The table lists effective electron mass and band gap for 10 crystals of four elements, calculated with optB86b-vdW in VASP. Before these runs, each structure was relaxed with PBE. The mean atomic mass column comes from the formula, not from the calculations.

| crystal | structure | mean atomic mass (u) | electron mass (mₑ) | band gap (eV) |
|---|---|---|---|---|
| KScZr2O6 | Pmm2 | 36.2 | 2.77 | 3.0 |
| LaYAl2O6 | R32 | 37.8 | 1.32 | 4.5 |
| KLaZr2O6 | Pmm2 | 45.6 | 0.80 | 3.3 |
| LaYAl2O6 | I-42m | 37.8 | 0.68 | 3.7 |
| BaSrTi2O6 | I4mm | 41.7 | 0.63 | 1.8 |
| Na2TaNbO6 | P4/m | 41.6 | 0.43 | 1.9 |
| Mg2HfTiO6 | P4/mmm | 37.1 | 0.28 | 0.7 |
| HfZn2PbO6 | R3 | 61.2 | 0.27 | 1.4 |
| MgPb2SeS2 | Imm2 | 97.0 | 0.24 | 0.7 |
| AlInCdO4 | Imma | 45.5 | 0.21 | 1.4 |

Effective electron mass tends to be larger where band gap is larger. One exception: the band gap of LaYAl2O6 (I-42m) is larger than that of KScZr2O6, 3.7 eV against 3.0 eV, yet its effective electron mass, 0.68 mₑ, is smaller than 2.77 mₑ.

The same holds for AlInCdO4 and Mg2HfTiO6, with 1.4 eV and 0.7 eV for band gap, and 0.21 mₑ and 0.28 mₑ for effective electron mass. So AlInCdO4 combines the larger band gap with the smaller effective electron mass. The effective electron mass of KScZr2O6, 2.77 mₑ, is the largest in the table. That of AlInCdO4, 0.21 mₑ, is the smallest.